## Table of density of states near the Fermi level and work function for films that contain ruthenium

We calculated the density of states near the Fermi level and work function of 6 films that contain ruthenium with RPBE as implemented in VASP, and the values are collected in the table. Prior to these calculations, the structures were relaxed with PBEsol.

```
crystal       crystal structure    film  DOS within 0.2 eV of the Fermi level (states/eV per atom)  work function (eV)
RuRe(10-10)                R-3m   6.3 Å                                                        1.0               4.416
Mn2RuGe(100)               Ama2   6.1 Å                                                        1.0               4.434
Al2CoRu(110)             P4/mmm  10.3 Å                                                        0.8               4.661
RhRu(11-20)             WC type   5.4 Å                                                        1.8               4.412
CoNiRu(010)                Imm2   8.8 Å                                                        1.7               4.867
RuO2(001)                rutile   6.2 Å                                                        0.6               4.258
```

Among these crystals, the work function reached its maximum of 4.867 eV for CoNiRu(010) and its minimum of 4.258 eV for RuO2(001). In this set of crystals, the density of states near the Fermi level varied without any apparent dependence on the work function. For Mn2RuGe(100) and RhRu(11-20), the work function was almost equal, 4.434 eV versus 4.412 eV, while the density of states near the Fermi level was 1.0 states/eV per atom for Mn2RuGe(100) and 1.8 states/eV per atom for RhRu(11-20).